We calculated the minimum direct gaps of 8 crystals that contain sulfur. The method was PBE0@PBE, and the program was GPAW 26.7.0. The results fill the table below. Before these calculations, the structures had been relaxed with PBEsol. Unlike the other values, the mean atomic mass is fixed by the formula alone.

```
crystal    structure  mean atomic mass (u)  minimum direct gap (eV)
CaCdS2O8        Amm2                    29                      6.9
Mg3ZnS4           Cm                    33                      4.7
AlGaIn2S6         P1                    52                      3.3
CdZnS2           R3m                    60                      3.1
MgCdSeS         P3m1                    62                      3.4
Lu2SO2         P-3m1                    83                      5.0
Cd4Se3S           Pm                    90                      2.3
Cd2HgSeS2      I-4m2                    95                      1.8
```

The minimum direct gap ranges from 1.8 eV for Cd2HgSeS2 up to 6.9 eV for CaCdS2O8. There is a clear trend. A higher mean atomic mass tends to come with a smaller minimum direct gap. A few crystals may break it.

Lu2SO2 and AlGaIn2S6 go against the trend. The mean atomic mass is 83 u for Lu2SO2 and 52 u for AlGaIn2S6. But the minimum direct gap is 5.0 eV for Lu2SO2 and 3.3 eV for AlGaIn2S6, so it is larger for Lu2SO2. Split the table in two. The 3 crystals that contain selenium average 2.5 eV in minimum direct gap, the rest 4.6 eV.